Exercise: comparing change in volume per atom and distance to the site's neighbours across silver-doped crystals

For this exercise, 9 silver-doped crystals were calculated with PBEsol in VASP 6.6.1, and the table gives their change in volume per atom and distance to the site's neighbours.

```
crystal       crystal structure                      defect  change in volume (%)  mean distance to neighbours (Å)
Cu3Pt                Cu3Au type  Ag-doped, cell of 32 atoms                   1.4                           2.6543
Al4CuPt                    I422  Ag-doped, cell of 24 atoms                   1.1                           2.6307
ZnS                      P6_3mc  Ag-doped, cell of 36 atoms                   0.7                           2.4415
MgS                   NiAs type  Ag-doped, cell of 36 atoms                   0.3                           2.6428
Mg2Si              antifluorite  Ag-doped, cell of 48 atoms                  -0.5                           2.7472
Mg3Bi2                    P-3m1  Ag-doped, cell of 30 atoms                  -0.6                           3.1176
Cd3Hg2Te3Se2                R3m  Ag-doped, cell of 30 atoms                  -1.1                           2.6995
KI                    rock salt  Ag-doped, cell of 32 atoms                  -1.3                           3.3240
Ca2ZnP2                  I4/mmm  Ag-doped, cell of 25 atoms                  -2.6                           2.7380
```

In this set, no crystal has a change in volume per atom above that of Ag-doped Cu3Pt (1.4 %), and none has one below that of Ag-doped Ca2ZnP2 (-2.6 %). Here the distance to the site's neighbours and the change in volume per atom tend to move in opposite directions. A case that runs against it is Ag-doped Cu3Pt, whose distance to the site's neighbours of 2.6543 Å exceeds the 2.4415 Å of Ag-doped ZnS, while its change in volume per atom of 1.4 % is larger than the value for Ag-doped ZnS, 0.7 %.